Calculations with PET-MAD-S 1.6 in UPET 0.3.1 gave the Poisson's ratio, Young's modulus and volume per atom of the 11 crystals that contain titanium shown below.

| crystal | Poisson's ratio | Young's modulus (GPa) | volume per atom (Å³) |
|---|---|---|---|
| TiCu2HgTe4 (I-42m) | 0.387 | 35.1 | 29.03 |
| HfTiSe4 (Pc) | 0.316 | 95.4 | 21.66 |
| TiTaW2 (Pmmm) | 0.361 | 154.7 | 16.47 |
| TiNbGe4 (F222) | 0.200 | 219.4 | 15.94 |
| Ti2NbAl9 (C2/m) | 0.165 | 212.2 | 15.67 |
| HfTi5Si4 (P4/m) | 0.202 | 226.2 | 15.66 |
| Ti2AlCu (Pmmm) | 0.285 | 149.2 | 14.87 |
| Ti3VWSi3 (P6_322) | 0.236 | 260.8 | 14.68 |
| Hf3Ti2NbN6 (Amm2) | 0.266 | 325.5 | 10.94 |
| Ti3NbN4 (P4/mmm) | 0.291 | 331.5 | 9.87 |
| Ti3CN2 (Cmmm) | 0.228 | 412.4 | 9.77 |

At the two ends of the range in volume per atom stand TiCu2HgTe4, with 29.03 Å³, and Ti3CN2, with 9.77 Å³. A higher Young's modulus generally goes with a smaller volume per atom. Compare TiNbGe4 and Ti2AlCu. The Young's modulus is higher for TiNbGe4 (219.4 GPa) than for Ti2AlCu (149.2 GPa), while the volume per atom is larger for TiNbGe4 (15.94 Å³) than for Ti2AlCu (14.87 Å³). Dividing the table by whether the crystals contain nitrogen gives 3 crystals with a mean volume per atom of 10.19 Å³ and a remainder with a mean of 18.00 Å³.